### Calculated density and volume per atom of crystals of space group P6_3/mmc

Listed below are 12 crystals of space group P6_3/mmc. For each, the density and volume per atom were calculated with PBE, using SIESTA. PBE tends to overestimate volumes slightly. Densities from PBE are correspondingly slightly low.

```
crystal	density (g/cm³)	volume per atom (Å³)
Pt	20.6	15.7
Re3Mo	17.9	15.2
WN	15.9	10.3
InAuO2	9.2	15.6
LuGaO3	7.8	12.5
CoAgO2	7.3	11.3
CaHgAs	7.2	24.4
MgZn2	5.3	16.1
Cs3Bi	4.6	54.4
CaGa2	4.6	21.6
Si	2.3	20.7
Mg	1.8	22.9
```

The highest density in the table belongs to Pt, at 20.6 g/cm³. The lowest belongs to Mg, at 1.8 g/cm³. Crystals with a larger volume per atom mostly have a lower density. This is a tendency, and exceptions occur. Against the trend, the density of Pt is higher than that of CoAgO2, at 20.6 g/cm³ against 7.3 g/cm³. This holds although the volume per atom of Pt is larger, at 15.7 Å³ against 11.3 Å³. Density is mean atomic mass over volume per atom. Pt has more volume per atom than CoAgO2. Its mean atomic mass is higher, at 195 u against 50 u. This outweighs the volume, so Pt is denser. CaHgAs is a further exception. Its volume per atom is larger than that of Si, at 24.4 Å³ against 20.7 Å³. Its density is nevertheless higher, at 7.2 g/cm³ against 2.3 g/cm³. CaHgAs is denser than Si. Its volume per atom is larger. Its atoms weigh 105 u on average, those of Si only 28 u. That difference in mass explains the density fully.